Below, the volume per atom and density are listed for 7 crystals of three elements. These values were obtained from calculations with PBE in VASP. No calculation was needed for the mean atomic mass, since it follows from the formula.

| crystal | structure | volume per atom (Å³) | mean atomic mass (u) | density (g/cm³) |
|---|---|---|---|---|
| CaYAl8 | Cmmm | 20.55 | 34.48 | 2.787 |
| KTcO4 | I4_1/a | 18.14 | 33.35 | 3.067 |
| Al2InAs3 | Cmc2_1 | 25.31 | 65.59 | 4.303 |
| YMgGe | P6_3/mmc | 21.81 | 61.95 | 4.716 |
| CsSn4As3 | P4/mmm | 34.20 | 104.06 | 5.053 |
| Ni7PdSi8 | Pm | 12.59 | 46.37 | 6.115 |
| TiMoN | Cmmm | 12.35 | 52.61 | 7.075 |

Of all crystals listed, CsSn4As3 has the largest volume per atom, at 34.20 Å³, and TiMoN the smallest, at 12.35 Å³. The volume per atom and the mean atomic mass broadly rise together: the crystals with a larger volume per atom mostly have a higher mean atomic mass. Against this tendency, CaYAl8 has a larger volume per atom than TiMoN (20.55 Å³ against 12.35 Å³) and still a lower mean atomic mass (34.48 u against 52.61 u).